# Density of states near the Fermi level, net spin moment per atom and work function of films that contain nickel

Listed are 14 films that contain nickel with their density of states near the Fermi level, net spin moment per atom and work function, as calculated with WC in SIESTA 5.4.2. The crystal structures were relaxed beforehand with PBEsol.

| crystal | crystal structure | film | DOS within 0.2 eV of the Fermi level (states/eV per atom) | net moment per atom (μB) | work function (eV) |
|---|---|---|---|---|---|
| Ni3Pd(110) | Pmmm | 8.3 Å | 1.717 | 0.61 | 4.999 |
| NiPt(110) | P4/mmm | 3.8 Å | 1.552 | 0.62 | 5.423 |
| NiPd(001) | C2/m | 8.6 Å | 1.493 | 0.54 | 4.898 |
| CoNi4(001) | C2/m | 15.7 Å | 1.426 | 0.87 | 4.428 |
| CoNi2Cu(110) | Pmm2 | 8.0 Å | 1.204 | 0.73 | 5.088 |
| NiCu(110) | C2/m | 9.5 Å | 1.187 | 0.19 | 4.330 |
| Fe2NiPt(110) | Pmmm | 4.2 Å | 1.063 | 1.72 | 4.967 |
| FeCoNi(100) | I4mm | 6.1 Å | 0.983 | 1.74 | 3.993 |
| CoNi3B2(110) | Fmm2 | 3.6 Å | 0.908 | 0.25 | 4.499 |
| Fe2CoNi(110) | P4/mmm | 6.1 Å | 0.905 | 2.03 | 4.775 |
| Fe3NiP2(100) | Pmn2_1 | 3.5 Å | 0.863 | 1.08 | 4.417 |
| Fe5Co4Ni(110) | P4/mmm | 7.9 Å | 0.687 | 2.16 | 4.658 |
| MnGaNi2(100) | I4/mmm | 5.6 Å | 0.654 | 1.08 | 4.283 |
| MnNi(110) | CsCl type | 4.1 Å | 0.589 | 2.25 | 4.396 |

Where the density of states near the Fermi level is higher, the net spin moment per atom is mostly smaller. CoNi4(001) departs from this. Its density of states near the Fermi level is higher than that of CoNi3B2(110) (1.426 states/eV per atom against 0.908 states/eV per atom), yet its net spin moment per atom is larger (0.87 μB against 0.25 μB). The tendency also fails for NiPt(110) and NiCu(110). With density of states near the Fermi level values of 1.552 states/eV per atom and 1.187 states/eV per atom, NiPt(110) has the higher density of states near the Fermi level, yet its net spin moment per atom, 0.62 μB, is larger than that of NiCu(110), 0.19 μB. The highest density of states near the Fermi level is found for Ni3Pd(110) and the lowest density of states near the Fermi level for MnNi(110), at 1.717 states/eV per atom and 0.589 states/eV per atom. CoNi3B2(110) and Fe2CoNi(110) have nearly the same density of states near the Fermi level (0.908 states/eV per atom and 0.905 states/eV per atom) but clearly different net spin moment per atom (0.25 μB and 2.03 μB).